# Overview of crystals of two elements with calculated volume per atom and density

Below are 9 crystals of two elements, each with its volume per atom and density as calculated with GFN1-xTB in tblite.

```
crystal	structure	volume per atom (Å³)	density (g/cm³)
Si5C2	Imma	19.998	1.95
SiC	C2/c	11.616	2.87
Ti3C2	R3m	11.598	4.80
MoSe3	P4/ncc	26.748	5.17
Ge7Sn5	R3	27.022	5.64
WSe2	Pa-3	19.272	9.82
NbW7	Im-3m	16.674	17.18
LiPt7	Fm-3m	15.646	18.21
NiIr11	P-6m2	15.168	19.83
```

In this table, the volume per atom and the density show no clear relation. Density is the mean atomic mass divided by the volume per atom. With the mass in u and the volume in Å³, multiplying by 1.6605 gives the density in g/cm³. The largest volume per atom belongs to Ge7Sn5 (27.022 Å³), the smallest to Ti3C2 (11.598 Å³).